The table below gives the distance to the site's neighbours and density of states near the Fermi level for 8 point defects in crystals that contain strontium. All numbers come from PBE calculations run in the unnamed plane-wave code.

| crystal | crystal structure | defect | mean distance to neighbours (Å) | DOS within 0.4 eV of the Fermi level (states/eV per atom) |
|---|---|---|---|---|
| BaSr | CsCl type | Na-doped, cell of 32 atoms | 4.12 | 1.48 |
| SrCa5 | C2/m | Ba-doped, cell of 36 atoms | 4.01 | 1.23 |
| SrHg | CsCl type | In-doped, cell of 32 atoms | 3.51 | 0.69 |
| BaSrSi4 | P-3m1 | Ni-doped, cell of 24 atoms | 2.21 | 0.38 |
| Sr3LaSi8 | R32 | Ge-doped, cell of 24 atoms | 2.48 | 0.35 |
| SrCu2O3 | Pmmn | La-doped, cell of 48 atoms | 2.58 | 0.32 |
| SrCu4As2 | R-3m | 25% S | 2.54 | 0.24 |
| SrCa2Cu3O6 | Cmmm | Cl-doped, cell of 24 atoms | 2.21 | 0.17 |

The highest density of states near the Fermi level in the table belongs to Na-doped BaSr (1.48 states/eV per atom). The lowest density of states near the Fermi level belongs to Cl-doped SrCa2Cu3O6 (0.17 states/eV per atom). Most crystals with a larger distance to the site's neighbours also show a higher density of states near the Fermi level. This does not have to hold for every pair. Comparing SrCu4As2 with 25% S and Ni-doped BaSrSi4 shows an exception. The distance to the site's neighbours is larger for SrCu4As2 with 25% S (2.54 Å) than for Ni-doped BaSrSi4 (2.21 Å). The density of states near the Fermi level, however, is lower for SrCu4As2 with 25% S (0.24 states/eV per atom) than for Ni-doped BaSrSi4 (0.38 states/eV per atom).